### Table of band gaps for crystals that contain tantalum

The table below lists the band gaps of 13 crystals that contain tantalum, as calculated with GLLB-SC in GPAW. The geometries were taken from an earlier relaxation with PBE. The mean atomic mass listed for each crystal is fixed by its formula rather than computed.

| crystal | band gap (eV) | mean atomic mass (u) |
|---|---|---|
| Li2TaNbO6 (R-3) | 5.191 | 38 |
| LiTaO3 (R-3) | 7.071 | 47 |
| TaNbO5 (Pm) | 3.858 | 51 |
| TaAgO3 (P4/mbm) | 3.928 | 67 |
| TaTl3Se4 (I-43m) | 3.917 | 139 |
| KTaO3 (R-3) | 7.021 | 54 |
| NaTaO3 (Cmcm) | 6.704 | 50 |
| LiTaO3 (P4/mbm) | 4.674 | 47 |
| Na3TaNb2O9 (P-3m1) | 3.986 | 39 |
| TaNb2VO10 (Pm) | 2.947 | 41 |
| TaNb2AsO10 (Pm) | 3.157 | 43 |
| Y2TaNbO8 (C222) | 4.446 | 48 |
| LiTaO3 (C2/c) | 6.755 | 47 |

For the crystals listed here, the band gap and the mean atomic mass appear to be unrelated. The smallest band gap was calculated for TaNb2VO10, 2.947 eV, whereas LiTaO3 (R-3) reaches the largest band gap in the set, 7.071 eV.